Calculations with PBEsol in CP2K provided the minimum direct gaps of 18 crystals that contain sulfur, which are presented in the following table. The calculations were performed on structures that had been relaxed with PBE+D3(BJ) beforehand. The mean atomic mass is determined by the formula of each crystal and is therefore independent of the calculations.

| crystal | minimum direct gap (eV) | mean atomic mass (u) |
|---|---|---|
| ZrHfS4 (C2/m) | 0.65 | 66.33 |
| ZrPtS4 (P2/m) | 0.74 | 69.09 |
| Zr5Se2S8 (P-3m1) | 0.96 | 58.04 |
| WSeS (P-6m2) | 0.97 | 98.29 |
| SnSeS (P3m1) | 1.06 | 76.58 |
| PtSnS4 (C2/m) | 1.10 | 73.67 |
| W2Mo2Se5S3 (P3m1) | 1.11 | 87.55 |
| WSeS (Pm) | 1.12 | 98.29 |
| Mo4Se7S (Cm) | 1.12 | 80.72 |
| W4Se3S5 (Cm) | 1.13 | 94.38 |
| W4Se7S (Cm) | 1.16 | 110.02 |
| WMo2S6 (Cm) | 1.24 | 63.12 |
| WMoS4 (P-6m2) | 1.56 | 68.01 |
| HfSnS4 (P-3m1) | 1.61 | 70.91 |
| WSeS (P6_3mc) | 1.72 | 98.29 |
| MoS2 (P6_3/mmc) | 1.73 | 53.36 |
| HfS2 (CdI2 type) | 1.75 | 80.87 |
| WS2 (P6_3/mmc) | 1.83 | 82.65 |

The minimum direct gap ranges from 0.65 eV for ZrHfS4 to 1.83 eV for WS2. Within this set, the mean atomic mass offers no reliable guide to the minimum direct gap. The mean minimum direct gap is 0.78 eV for the 3 entries that contain zirconium and 1.35 eV for all other entries. With mean atomic mass values of 80.72 u and 80.87 u, Mo4Se7S and HfS2 are almost indistinguishable in this respect, whereas their minimum direct gap values, 1.12 eV and 1.75 eV, are clearly distinct.